This table holds calculated lattice parameter a, minimum direct gap and density for 6 crystals of space group P6_3/mmc. The method was PBEsol+D3(BJ), and the program was VASP. Unlike the other columns, mean atomic mass is taken from the formula, not calculated.

```
crystal,a (Å),minimum direct gap (eV),mean atomic mass (u),density (g/cm³)
MgCl2,4.26,3.95,31.74,2.13
MgF2,3.44,5.78,20.77,2.70
MgBr2,4.52,2.72,61.37,3.41
MgI2,4.89,1.67,92.70,4.01
GaSe,3.71,0.91,74.35,5.35
InSe,3.96,0.42,96.90,5.82
```

Where the minimum direct gap is larger, the density is mostly lower. MgF2 and MgCl2 go against this tendency. The minimum direct gap of MgF2 is 5.78 eV and that of MgCl2 is 3.95 eV, but the density of MgF2, 2.70 g/cm³, is higher than that of MgCl2, 2.13 g/cm³. Of all entries, MgF2 has the largest minimum direct gap (5.78 eV) and InSe the smallest (0.42 eV).